### Summary of computed densities of states near the Fermi level for crystals that contain palladium

The table lists the densities of states near the Fermi level of 12 crystals that contain palladium, calculated with PBEsol in SIESTA 5.4.2. These calculations were performed on structures previously relaxed with PBE. The mean atomic mass in the table was obtained from the chemical formula and was not a result of the calculations.

| crystal | mean atomic mass (u) | DOS within 0.2 eV of the Fermi level (states/eV per atom) |
|---|---|---|
| Cu2Pd5 (C2/m) | 94 | 1.25 |
| BaPd2BiSb (Pmm2) | 136 | 0.55 |
| BaSrPd4Bi4 (C2/m) | 149 | 0.52 |
| InPd2Sb (Pmma) | 112 | 0.46 |
| AuPdSn8 (C222) | 125 | 0.41 |
| ZnPd4Pb (P-6m2) | 116 | 0.40 |
| NiPdGe2 (P2_1/m) | 78 | 0.37 |
| Cu3Pd3Sn2 (R-3m) | 93 | 0.35 |
| NiPdGe2 (Pmc2_1) | 78 | 0.30 |
| Ni3Pd3Si2Ge (P-6) | 69 | 0.27 |
| Pd2SiGe (Pmma) | 78 | 0.25 |
| Al3Pd2 (P-3m1) | 59 | 0.24 |

A tendency was seen for the mean atomic mass to be higher in crystals with a higher density of states near the Fermi level. The trend was broken by Cu2Pd5 and AuPdSn8: although the density of states near the Fermi level was higher for Cu2Pd5 (1.25 states/eV per atom) than for AuPdSn8 (0.41 states/eV per atom), the mean atomic mass of Cu2Pd5 was lower, at 94 u against 125 u. The highest density of states near the Fermi level in the set belonged to Cu2Pd5, at 1.25 states/eV per atom, while Al3Pd2 had the lowest density of states near the Fermi level, at 0.24 states/eV per atom.

The calculations say nothing about whether each of these crystals can be prepared. Some have only been proposed in theory.